Density, formation energy and mean nearest-neighbour distance: crystals that contain nitrogen

We calculated the density, formation energy and mean nearest-neighbour distance of 16 crystals that contain nitrogen with PET-OMat-S, using UPET. The table collects the results.

```
crystal,structure,density (g/cm³),formation energy (eV/atom),mean nearest-neighbour distance (Å)
B2PN,R3m,3.14,-0.3047,1.6928
ScB2N3,P3m1,3.55,-0.7031,1.6449
Al2GaPN4,I-42m,3.87,-0.5827,1.8266
Al2GaAsN2,P2_1,4.42,-0.7040,2.0224
Zr3SiGe2N8,Pm,4.53,-0.8617,1.8903
Mg4HfSi2SnN8,P1,4.67,-1.0417,1.8789
YGa2N3,P3m1,5.38,-0.6899,2.0162
Y4Sc3GaN8,P2/m,5.38,-1.5647,2.2984
In2PN,Pmn2_1,5.51,0.0226,2.2908
CsZn4AsN2,P4/mmm,5.72,0.0537,2.3447
HfSiGeSn3N8,Pm,5.86,-0.2783,1.9117
Zr4CrN5,Immm,6.98,-1.5013,2.2221
HfTiVN3,C2/c,8.66,-1.5235,2.1041
Cd2Co3Ni3N2,P-4m2,8.75,-0.0341,2.0868
Hf5SnN8,F-43m,9.97,-1.4180,2.1271
Cu2Hg2N,P4/mmm,10.24,0.4131,2.2622
```

- Crystals with a larger mean nearest-neighbour distance mostly have a higher density too.
- Compare Y4Sc3GaN8 and Cd2Co3Ni3N2. The mean nearest-neighbour distance of Y4Sc3GaN8 is larger, 2.2984 Å against 2.0868 Å, but its density is lower: 5.38 g/cm³ against 8.75 g/cm³.
- Averaged over the 3 crystals that contain phosphorus, the density is 4.17 g/cm³. Over the remaining ones it is 6.47 g/cm³.
- The density ranges from 3.14 g/cm³ for B2PN up to 10.24 g/cm³ for Cu2Hg2N.